Each row gives degree of spin polarisation near the Fermi level, degree of spin polarisation near the Fermi level and density of states near the Fermi level for one of 6 crystals that contain cobalt. The numbers were calculated with PBEsol, using FLEUR MaX-R8.1.

```
crystal  structure  degree of spin polarisation (%)  degree of spin polarisation (%)  DOS within 0.2 eV of the Fermi level (states/eV per atom)
MgCoO2        R-3m                            100.0                              100                                                       0.66
Co4N         Pm-3m                             81.9                               79                                                       1.31
Fe2CoNi     P4/mmm                             78.4                               75                                                       1.17
Fe2CoPd     P4/mmm                             61.4                               59                                                       0.73
MnFe2Co     P4/mmm                             11.5                                9                                                       1.10
CoRh       WC type                              4.4                                2                                                       1.24
```

MgCoO2 has the highest degree of spin polarisation near the Fermi level here (100.0 %). CoRh has the lowest (4.4 %). Ranking by degree of spin polarisation near the Fermi level gives the same list as ranking by degree of spin polarisation near the Fermi level, with no exceptions.